## Computed linear thermal expansion coefficient at 300 K, density and entropy at 298 K of some crystals that contain ruthenium

The table below lists the linear thermal expansion coefficient at 300 K, density and entropy at 298 K of 7 crystals that contain ruthenium, as calculated with PET-OMAD-S in UPET 0.3.1.

| crystal | linear thermal expansion at 300 K (×10⁻⁶/K) | density (g/cm³) | entropy at 298 K (J/(K·mol of atoms)) |
|---|---|---|---|
| RuSiO4 (I4_1md) | 4 | 5.87 | 11.84 |
| NbRuSb (half-Heusler) | 7 | 9.14 | 31.76 |
| RuSe2 (Pa-3) | 8 | 8.32 | 27.27 |
| Al4CoRu3 (Im-3m) | 8 | 7.67 | 24.03 |
| Sc3TiRu4 (Im-3m) | 9 | 7.95 | 30.22 |
| TiNbRu6 (P4/mmm) | 10 | 11.07 | 33.15 |
| Ga2CoRu (P4/mmm) | 11 | 9.98 | 30.42 |

On the whole, the entropy at 298 K is higher where the density is higher, though the tendency is not without exceptions. Compare RuSe2 with Sc3TiRu4. The density of RuSe2 is 8.32 g/cm³, that of Sc3TiRu4 7.95 g/cm³, and yet the entropy at 298 K of RuSe2 (27.27 J/(K·mol of atoms)) is lower than that of Sc3TiRu4 (30.22 J/(K·mol of atoms)). Of all the crystals listed, TiNbRu6 has the highest density (11.07 g/cm³) and RuSiO4 the lowest (5.87 g/cm³).